### Computed change in volume per atom and distance to the site's neighbours of point defects in crystals that contain phosphorus

The table below covers 8 point defects in crystals that contain phosphorus. Its columns give the change in volume per atom and distance to the site's neighbours. None of these values was measured. They come from PET-OMat-S+D3(BJ) calculations in UPET.

```
crystal	crystal structure	defect	change in volume (%)	mean distance to neighbours (Å)
AlInSbP	P3m1	25% Si	1.1	2.5348
ScAlP2	P3m1	5.56% Si	0.2	2.5503
GaInP2	P3m1	Zn-doped, cell of 36 atoms	-0.3	2.4035
Al3As2P	P3m1	Sn-doped, cell of 36 atoms	1.2	2.6087
NaSrIn3P4	P-43m	Pb-doped, cell of 36 atoms	3.0	2.6635
GaIn4AsP4	R3m	Se-doped, cell of 30 atoms	1.3	2.7206
GaBP2	P3m1	Se-doped, +0.5% biaxial strain in the (0001) plane, cell of 36 atoms	0.3	2.3780
AlB3P4	P-4m2	25% Se	5.1	2.1202
```

Of all crystals here, AlB3P4 with 25% Se has the largest change in volume per atom: 5.1 %. Zn-doped GaInP2 has the smallest change in volume per atom: −0.3 %. Sort the crystals by the change in volume per atom, and the distance to the site's neighbours shows no clear pattern. Among the crystals that contain gallium, 3 in all, the mean change in volume per atom is 0.4 %. Among the others it is 2.1 %.